Calculated densities of states near the Fermi level of crystals that contain oxygen

Calculated densities of states near the Fermi level are given for 6 crystals that contain oxygen, using WC as implemented in GPAW 26.7.0. The structures used here come from relaxations with r2SCAN. Mean atomic mass is derived from composition, not from the calculations.

| crystal | structure | DOS within 0.2 eV of the Fermi level (states/eV per atom) | mean atomic mass (u) |
|---|---|---|---|
| InAuO2 | R-3m | 0.18 | 85.9 |
| GaAuO2 | P6_3/mmc | 0.11 | 74.7 |
| La2AlBiO6 | P4/mmm | 0.23 | 61.0 |
| ZrNbGe2O6 | Amm2 | 0.36 | 42.5 |
| Ca2CuCl2O2 | I4/mmm | 0.13 | 35.2 |
| NaNiO2 | C2/m | 0.16 | 28.4 |

The highest density of states near the Fermi level in the table belongs to ZrNbGe2O6 (0.36 states/eV per atom), the lowest to GaAuO2 (0.11 states/eV per atom). No clear relation between mean atomic mass and density of states near the Fermi level is apparent in this table.